Formation energy and mean nearest-neighbour distance of crystals of space group Fm-3m

The table lists the formation energy and mean nearest-neighbour distance of 10 crystals of space group Fm-3m, as calculated with SevenNet-0 in SevenNet. The mean atomic mass column follows directly from the formula, not from the calculations.

```
crystal     formation energy (eV/atom)  mean atomic mass (u)  mean nearest-neighbour distance (Å)
SrNbRu2O6                      -1.1233                 47.87                                 2.11
BaSrTi2O6                      -3.1477                 41.67                                 2.16
BaSrHf2O6                      -3.4080                 67.79                                 2.26
K2TeBrF6                       -2.0344                 39.97                                 2.42
Ca6Ge2SO                       -1.2854                 43.38                                 2.62
K3LaCl6                        -2.1584                 46.89                                 3.05
Cs2LiLaBr6                     -1.9763                 89.11                                 3.06
Rb3ScI6                        -1.5060                106.28                                 3.28
RbNa2BiI6                      -0.8864                110.18                                 3.38
K3Bi                           -0.3480                 81.57                                 3.79
```

The mean atomic mass mostly increases along with the mean nearest-neighbour distance. An exception is K2TeBrF6: its mean nearest-neighbour distance is larger than that of SrNbRu2O6 (2.42 Å against 2.11 Å), yet its mean atomic mass is lower (39.97 u against 47.87 u). Despite almost equal values of mean nearest-neighbour distance, 3.05 Å for K3LaCl6 and 3.06 Å for Cs2LiLaBr6, the mean atomic mass is 46.89 u for the one and 89.11 u for the other.